The following table gives calculated values for the minimum direct gap and electron affinity of 12 films with (110) faces. The calculations were carried out in GPAW 26.7.0 with r2SCAN. Before these calculations were made, the structures were relaxed with PBE.

```
crystal       crystal structure              film  minimum direct gap (eV)  electron affinity (eV)
ScPO4(110)             I4_1/amd             9.4 Å                    4.633                     3.6
CsI(110)              CsCl type             6.6 Å                    4.152                     1.1
BeS(110)            zinc blende            15.5 Å                    3.824                     3.5
AlAs(110)           zinc blende             4.1 Å                    2.518                     3.6
GaP(110)            zinc blende             3.9 Å                    2.413                     3.7
SiC(110)            zinc blende  10.8 Å, H-capped                    2.308                     3.1
SiSe2(110)                I-42d            10.6 Å                    2.249                     4.2
Si(110)                    Ia-3   7.1 Å, H-capped                    1.326                     3.5
GaCuSe2(110)              I-42d             8.0 Å                    1.244                     4.1
GaAs(110)           zinc blende            14.2 Å                    1.123                     4.1
InAs(110)           zinc blende             8.7 Å                    1.071                     4.1
CuInS2(110)               I-42d             9.9 Å                    0.791                     4.4
```

There is a general tendency for the electron affinity to be smaller where the minimum direct gap is larger. The trend does not hold for ScPO4(110) and SiC(110). Although the minimum direct gap of ScPO4(110) is larger (4.633 eV compared with 2.308 eV), its electron affinity of 3.6 eV is larger than the 3.1 eV of SiC(110). One more exception can be observed. Here GaP(110) shows a larger minimum direct gap than Si(110), with 2.413 eV against 1.326 eV, while the electron affinity of GaP(110) (3.7 eV) is larger than that of Si(110) (3.5 eV). Of the crystals in the table, ScPO4(110) has the largest minimum direct gap, 4.633 eV, and CuInS2(110) has the smallest, 0.791 eV.